Below are 9 crystals that contain niobium with their Poisson's ratio and elastic constant C44. The values come from calculations with PBEsol, run in the unnamed plane-wave code.

| crystal | Poisson's ratio | C44 (GPa) |
|---|---|---|
| Ta2NbP3 (P-3m1) | 0.3084 | 148 |
| NbWC (P3m1) | 0.2623 | 140 |
| NbMnGaCo (F-43m) | 0.2968 | 114 |
| NbAlRhRu (P4mm) | 0.3207 | 111 |
| Nb4CN2 (I-4m2) | 0.2695 | 110 |
| TiNbAl6 (P4/mmm) | 0.1715 | 106 |
| NbCu2Ir (P4/mmm) | 0.3880 | 81 |
| Na2TaNbO6 (P4/mmm) | 0.2639 | 78 |
| TiNbAlMo (F-43m) | 0.3698 | 69 |

Knowing the elastic constant C44 of a crystal here says little about its Poisson's ratio. Of these crystals, Ta2NbP3 has the highest elastic constant C44, at 148 GPa. TiNbAlMo has the lowest elastic constant C44, at 69 GPa.